The following table gives calculated values for 11 point defects in crystals that contain oxygen. The maximum atomic spin moment and gap between filled and empty levels were computed with HSE06, and all runs were performed with the unnamed code. The structures used here were relaxed beforehand with PBE.

```
crystal     crystal structure                                                                       defect  max. spin moment of an atom (μB)  gap between filled and empty levels (eV)
TiO2                     C2/m                                                                      3.12% N                              0.60                                      2.26
Sc2O3                    R-3c                                                                     6.25% Pb                              0.16                                      1.12
MnZnO2                     P1                                   Zn vacancy (site 2 of 2), cell of 31 atoms                              4.00                                      0.50
SrTiO3                    R3m                                                   Fe-doped, cell of 35 atoms                              3.52                                      0.00
LaGd3O6                    Pm                                                   As-doped, cell of 30 atoms                              6.88                                      1.39
Ba2MnO3                  C2/c                                                 Mn vacancy, cell of 23 atoms                              3.80                                      1.65
BaSr2Ti3O9              P-3m1                                                    V-doped, cell of 45 atoms                              0.78                                      2.09
MgZn2O3                Cmc2_1                                                   Ni-doped, cell of 24 atoms                              1.68                                      2.58
La2LuYO6                   Pm                                                    N-doped, cell of 40 atoms                              0.75                                      2.32
GaBO3                    R-3c                                                   Zn-doped, cell of 40 atoms                              0.21                                      0.00
LaCuO2                   R-3m  Cu interstitial, −1.5% biaxial strain in the (0001) plane, cell of 29 atoms                              0.11                                      0.87
```

A comparison of maximum atomic spin moment and gap between filled and empty levels across the table reveals no clear trend.